## Tabulated defect formation energy and maximum shift of a host atom for point defects in crystals that contain nitrogen

Each of the 12 point defects in crystals that contain nitrogen in the table has been treated with PBEsol in Quantum ESPRESSO, and the defect formation energy and maximum shift of a host atom given there are the results of these calculations.

| crystal | crystal structure | defect | defect formation energy (eV) | max. shift of a host atom (Å) |
|---|---|---|---|---|
| Al3InN4 | Cm | N vacancy (site 1 of 4), cell of 31 atoms | 2.9 | 0.260 |
| Ge3N4 | P31c | N vacancy (site 4 of 4), cell of 27 atoms | 3.0 | 0.093 |
| Zr6CN5 | P2/m | Zr vacancy (site 2 of 4), cell of 23 atoms | 4.3 | 0.114 |
| B3PN2 | P3m1 | B vacancy (next to 4 N), cell of 23 atoms | 2.8 | 0.191 |
| YSc2N3 | P-3m1 | Sc vacancy, cell of 23 atoms | 10.0 | 0.154 |
| Al2GaIn3N6 | P3m1 | H interstitial, cell of 37 atoms | 1.6 | 0.452 |
| ZrNbCN | R3m | C-on-N antisite, cell of 28 atoms | 1.6 | 0.039 |
| ZrHfN2 | P-6m2 | Hf-on-Zr antisite, cell of 36 atoms | 0.0 | 0.020 |
| GaInAsN | P3m1 | Cu interstitial, cell of 37 atoms | 1.6 | 0.157 |
| Y3ScIn2N6 | Pmmm | N interstitial, cell of 25 atoms | 1.1 | 0.636 |
| InTlN2 | P3m1 | Tl-on-In antisite (site 2 of 2), cell of 32 atoms | 1.7 | 0.087 |
| Zr3Si3N8 | R3 | Cu interstitial, cell of 29 atoms | 3.1 | 0.274 |

No clear relation between maximum shift of a host atom and defect formation energy emerges from this table. Within this set, the N interstitial in Y3ScIn2N6 shows the largest maximum shift of a host atom and the Hf-on-Zr antisite in ZrHfN2 the smallest.

Here the defects carry no charge, and the energies assume that atoms are exchanged with the pure elements.